# Films with (11-20) faces and their calculated band gap, ionisation energy and mean nearest-neighbour distance

The band gap, ionisation energy and mean nearest-neighbour distance of the 11 films with (11-20) faces in the following table are calculated values, obtained with PBEsol as implemented in Quantum ESPRESSO.

| crystal | crystal structure | film | band gap (eV) | ionisation energy (eV) | mean nearest-neighbour distance (Å) |
|---|---|---|---|---|---|
| GaIn2N3(11-20) | P3m1 | 6.8 Å | 0.75 | 5.37 | 1.991 |
| KCaCO3F(11-20) | P-6m2 | 12.7 Å | 4.10 | 5.80 | 1.762 |
| Ga3In2P5(11-20) | R3m | 7.9 Å | 1.21 | 5.32 | 2.388 |
| Al3In2As3P2(11-20) | R3m | 6.1 Å | 0.45 | 5.35 | 2.421 |
| AlAs(11-20) | wurtzite | 12.0 Å | 1.49 | 5.42 | 2.435 |
| Y2ScAlO6(11-20) | R-3 | 8.2 Å | 3.71 | 6.09 | 1.965 |
| Zn5Te3Se2(11-20) | R3m | 4.2 Å | 2.38 | 5.51 | 2.466 |
| VGe2Sb(11-20) | R3m | 3.6 Å | 0.30 | 4.79 | 2.409 |
| MgCd2S3(11-20) | P3m1 | 6.1 Å | 2.15 | 6.00 | 2.434 |
| CaCd2P2(11-20) | P-3m1 | 4.3 Å | 1.17 | 4.71 | 2.612 |
| Na5BrCl4(11-20) | R-3m | 4.0 Å | 4.29 | 6.31 | 2.651 |

In general, a larger band gap goes along with a higher ionisation energy in this set. Ga3In2P5(11-20) and GaIn2N3(11-20) go against this: Ga3In2P5(11-20) has the larger band gap of the two (1.21 eV against 0.75 eV), yet its ionisation energy is lower (5.32 eV against 5.37 eV). CaCd2P2(11-20) and Al3In2As3P2(11-20) likewise depart from the tendency, since CaCd2P2(11-20) has the larger band gap (1.17 eV versus 0.45 eV) while its ionisation energy of 4.71 eV is lower than the 5.35 eV found for Al3In2As3P2(11-20). Averaged over the 3 entries that contain phosphorus, the ionisation energy is 5.13 eV, compared with 5.66 eV for the rest.